## Table of basal-plane lattice thermal conductivity at 300 K and elastic constant C13: crystals that contain magnesium

Here are the basal-plane lattice thermal conductivity at 300 K and elastic constant C13 of 9 crystals that contain magnesium. None of these values is taken from experiment: each comes from my own PBEsol calculation in Quantum ESPRESSO.

| crystal | basal-plane lattice thermal conductivity at 300 K (W/(m K)) | C13 (GPa) |
|---|---|---|
| MgAlInO4 (R3m) | 26.1 | 113 |
| Mg3ZnO4 (P4/mmm) | 21.1 | 109 |
| MgZnO2 (P-6m2) | 21.4 | 101 |
| MgZnO2 (P3m1) | 44.6 | 100 |
| MgCO3 (R-3c) | 15.4 | 60 |
| MgAl2C2 (P-3m1) | 20.8 | 48 |
| MgCdS2 (P3m1) | 13.3 | 45 |
| K2MgF4 (I4/mmm) | 3.7 | 28 |
| KMgAs (P4/nmm) | 5.1 | 17 |

- In most cases, the crystal with the higher basal-plane lattice thermal conductivity at 300 K also has the higher elastic constant C13.
- I note an exception in MgZnO2 (P3m1) and Mg3ZnO4: MgZnO2 (P3m1) has the higher basal-plane lattice thermal conductivity at 300 K (44.6 W/(m K), against 21.1 W/(m K) for Mg3ZnO4), while its elastic constant C13 of 100 GPa is lower than the 109 GPa of Mg3ZnO4.
- Split into two groups, the table gives a mean elastic constant C13 of 97 GPa for the 5 crystals that contain oxygen and 34 GPa for all others.
- I find the highest elastic constant C13 for MgAlInO4 (113 GPa) and the lowest for KMgAs (17 GPa).
- The basal-plane lattice thermal conductivity at 300 K is nearly the same for Mg3ZnO4 and MgAl2C2 (21.1 W/(m K) and 20.8 W/(m K)), yet their elastic constants C13 differ clearly: 109 GPa and 48 GPa.